Films with (001) faces: band gap, electron affinity and ionisation energy

For 7 films with (001) faces, the band gap, electron affinity and ionisation energy were calculated with RPBE. The calculations were run in VASP, and the results are collected in the table below. The structures were not relaxed at the level used here. They were relaxed beforehand with PBEsol.

```
crystal	crystal structure	film	band gap (eV)	electron affinity (eV)	ionisation energy (eV)
BaSeS3(001)	P2_1/m	20.4 Å	1.110	3.7	4.84
Zr2Hf3O10(001)	–	8 Å, Zr at the surface	3.028	1.9	4.89
TiO2(001)	–	12 Å, O at the surface	1.434	4.6	6.00
GaInO3(001)	C2/m	11.8 Å	0.693	5.6	6.33
Al4SiO8(001)	C2/m	7.4 Å	2.530	3.9	6.40
Sc2TaNbO8(001)	Immm	10.3 Å	2.128	4.7	6.87
SnO2(001)	Pa-3	7.7 Å	0.836	6.2	7.05
```

The band gap ranges from 0.693 eV for GaInO3(001) to 3.028 eV for Zr2Hf3O10(001). The table shows a tendency for the band gap to decrease as the electron affinity increases. The tendency does not hold for Sc2TaNbO8(001) and BaSeS3(001). Of the two, Sc2TaNbO8(001) has the larger electron affinity, at 4.7 eV compared with 3.7 eV. Its band gap, however, is larger: 2.128 eV compared with 1.110 eV.